Here we look at 16 crystals of space group R3m. For each one, the bulk modulus and Poisson's ratio were calculated with MACE-MPA-0+D3(BJ), using MACE 0.3.16.

| crystal | bulk modulus (GPa) | Poisson's ratio |
|---|---|---|
| ScZnAlO4 | 156.41 | 0.4192 |
| ZnSnO3 | 162.69 | 0.3939 |
| Sc2Zn2CdO6 | 131.57 | 0.3784 |
| CuSiPS | 95.06 | 0.3699 |
| MgZn4O5 | 135.59 | 0.3612 |
| CuSiBiS | 64.24 | 0.3538 |
| In2AsP | 64.90 | 0.3372 |
| CuSiAsS | 85.66 | 0.3348 |
| CuSiSbS | 62.94 | 0.3244 |
| Sb2Te2S | 47.16 | 0.3212 |
| AlGaIn3Sb5 | 47.75 | 0.3201 |
| BiSbTeSe2 | 37.11 | 0.3088 |
| NbAg3Te3Se | 26.25 | 0.3006 |
| Zn2PbI6 | 17.88 | 0.2993 |
| Mg2Pb3SeS4 | 60.62 | 0.2934 |
| In4TeSe2S | 22.78 | 0.2802 |

As a rule, crystals with a higher bulk modulus also have a higher Poisson's ratio, though there are exceptions. Compare Mg2Pb3SeS4 with BiSbTeSe2. Although Mg2Pb3SeS4 has the higher bulk modulus of the two (60.62 GPa and 37.11 GPa), its Poisson's ratio of 0.2934 is lower than the 0.3088 of BiSbTeSe2.